## Calculated elastic constant C13 and minimum optical phonon frequency for crystals that contain silicon

Each row is one of 16 crystals that contain silicon, and the columns give the elastic constant C13 and minimum optical phonon frequency. The numbers are calculated, using PET-MAD-S 1.6 as implemented in UPET 0.3.1.

| crystal | structure | C13 (GPa) | min. optical phonon at Γ (cm⁻¹) |
|---|---|---|---|
| Si4SnC5 | I-4m2 | 122.4 | 141 |
| ZnIr2Si2 | P-3m1 | 156.4 | 112 |
| NbSi4C5 | R3m | 78.0 | 102 |
| NbSi4C5 | P3m1 | 77.9 | 100 |
| TaSi2Ge2C | P3m1 | 84.8 | 66 |
| Si4GePb | P3m1 | 35.6 | 50 |
| Si5Sn3 | R3m | 33.8 | 47 |
| Hf6AlSiC4 | P-6m2 | 94.0 | 45 |
| CdSiSb2 | P3m1 | 26.2 | 37 |
| Si4Ge7Sn3 | R3m | 33.4 | 30 |
| Si2Sn3Pb3 | P3m1 | 26.5 | 23 |
| K2PtSi2 | P-3m1 | 2.1 | 23 |
| SiSnAs2 | I-42d | 32.5 | 23 |
| SiSn3Pb | R3m | 26.5 | 21 |
| HfSi2SnC2 | P3m1 | 43.9 | 18 |
| NaSiPb | P6_3/mmc | 18.8 | -124 |

Roughly speaking, the crystals that have the higher elastic constant C13 are also the ones with the higher minimum optical phonon frequency, though there are exceptions. Not every pair fits. For HfSi2SnC2 the elastic constant C13 is 43.9 GPa and for CdSiSb2 it is 26.2 GPa, so HfSi2SnC2 is ahead there. Its minimum optical phonon frequency, however, is lower: 18 cm⁻¹ for HfSi2SnC2, 37 cm⁻¹ for CdSiSb2. There is a further exception when you compare Hf6AlSiC4 with NbSi4C5 (P3m1). The elastic constant C13 of Hf6AlSiC4 is higher (94.0 GPa versus 77.9 GPa). Its minimum optical phonon frequency is nevertheless lower, 45 cm⁻¹ against 100 cm⁻¹ for NbSi4C5 (P3m1). For the 4 crystals that contain lead, the minimum optical phonon frequency averages -8 cm⁻¹, compared with 62 cm⁻¹ for the remaining ones. If a frequency in this table comes out below zero, read it as an imaginary frequency. It shows that the structure would not stay in this form. It is worth remembering that some of these crystals exist only on paper, and calculations of this kind do not show which of them can be made.